Minimum direct gaps of crystals that contain niobium

This entry covers 15 crystals that contain niobium. Their minimum direct gaps come from G0W0@PBE calculations run in VASP 6.6.1. All calculations start from structures that had already been relaxed with PBE. The mean atomic mass needs no calculation, since the formula alone fixes it.

```json
[
  {"crystal": "LiNbO3 (R-3)", "mean atomic mass (u)": 29.6, "minimum direct gap (eV)": 5.7},
  {"crystal": "LiNbO3 (R3c)", "mean atomic mass (u)": 29.6, "minimum direct gap (eV)": 5.1},
  {"crystal": "TaNbAl2N4O2 (P1)", "mean atomic mass (u)": 41.6, "minimum direct gap (eV)": 4.5},
  {"crystal": "Ba2NbAlO6 (Fm-3m)", "mean atomic mass (u)": 49.1, "minimum direct gap (eV)": 4.4},
  {"crystal": "KLiNb2O6 (R3)", "mean atomic mass (u)": 32.8, "minimum direct gap (eV)": 4.2},
  {"crystal": "KNaNbSbO6 (F-43m)", "mean atomic mass (u)": 37.3, "minimum direct gap (eV)": 3.8},
  {"crystal": "LiNbO3 (R-3c)", "mean atomic mass (u)": 29.6, "minimum direct gap (eV)": 3.7},
  {"crystal": "KNbO3 (P4mm)", "mean atomic mass (u)": 36.0, "minimum direct gap (eV)": 3.7},
  {"crystal": "K2TaNbO6 (P4/mmm)", "mean atomic mass (u)": 44.8, "minimum direct gap (eV)": 3.0},
  {"crystal": "NaNbBi2O6 (P4mm)", "mean atomic mass (u)": 63.0, "minimum direct gap (eV)": 2.7},
  {"crystal": "Li2NbBiO6 (R-3)", "mean atomic mass (u)": 41.2, "minimum direct gap (eV)": 2.5},
  {"crystal": "NaNbS2 (P6_3/mmc)", "mean atomic mass (u)": 45.0, "minimum direct gap (eV)": 1.8},
  {"crystal": "NbRuSb (half-Heusler)", "mean atomic mass (u)": 105.2, "minimum direct gap (eV)": 1.7},
  {"crystal": "NaNbSe2 (P6_3/mmc)", "mean atomic mass (u)": 68.5, "minimum direct gap (eV)": 1.5},
  {"crystal": "TaNbCu2O6 (R3)", "mean atomic mass (u)": 49.7, "minimum direct gap (eV)": 1.0}
]
```

Of all the crystals listed, LiNbO3 (R-3) comes out with the largest minimum direct gap (5.7 eV), while TaNbCu2O6 has the smallest (1.0 eV). The minimum direct gap mostly falls as the mean atomic mass rises.

TaNbAl2N4O2 and LiNbO3 (R-3c) go against this: TaNbAl2N4O2 has a mean atomic mass of 41.6 u and LiNbO3 (R-3c) one of 29.6 u, but the minimum direct gap is 4.5 eV for TaNbAl2N4O2 and 3.7 eV for LiNbO3 (R-3c), so that of TaNbAl2N4O2 is larger. Take TaNbAl2N4O2 and Li2NbBiO6: their mean atomic mass hardly differs (41.6 u versus 41.2 u), yet their minimum direct gap is 4.5 eV and 2.5 eV. For the 12 crystals that contain oxygen, the mean minimum direct gap is 3.7 eV, while the other crystals average 1.7 eV.